### Calculated minimum direct gaps for crystals of space group F-43m

VASP 6.6.1 calculations at the SCAN level gave the minimum direct gaps of the 14 crystals of space group F-43m listed here. All calculations use structures relaxed earlier with PBEsol. No calculation enters the mean atomic mass, which follows from the formula.

| crystal | minimum direct gap (eV) | mean atomic mass (u) |
|---|---|---|
| MgZnAl4O8 | 5.2 | 23 |
| TiSiO4 | 4.8 | 23 |
| ZrSiO4 | 5.4 | 31 |
| SnSiO4 | 3.6 | 35 |
| HfSiO4 | 5.3 | 45 |
| MgZnIn4O8 | 2.1 | 48 |
| CsNaGeCl6 | 1.9 | 49 |
| SrCaZrHfO6 | 4.1 | 49 |
| CaAlPbBiO6 | 0.8 | 58 |
| BaSrZrHfO6 | 4.0 | 59 |
| HfTiSnPbO6 | 2.5 | 65 |
| SrZrHfPbO6 | 3.5 | 66 |
| MgZnAl4Te8 | 1.1 | 87 |
| CsRbTeI6 | 1.7 | 123 |

The largest minimum direct gap belongs to ZrSiO4, the smallest to CaAlPbBiO6. Minimum direct gap and mean atomic mass mostly move in opposite directions here.

Compare BaSrZrHfO6 and MgZnIn4O8: the minimum direct gap is 4.0 eV against 2.1 eV, the mean atomic mass 59 u against 48 u, so BaSrZrHfO6 combines a larger minimum direct gap with a mean atomic mass that is higher. The minimum direct gap shows no steady direction in the series TiSiO4 4.8 eV, ZrSiO4 5.4 eV, HfSiO4 5.3 eV, where one element moves down a group. Mean minimum direct gap: 3.8 eV for the 11 crystals that contain oxygen, 1.6 eV for the rest.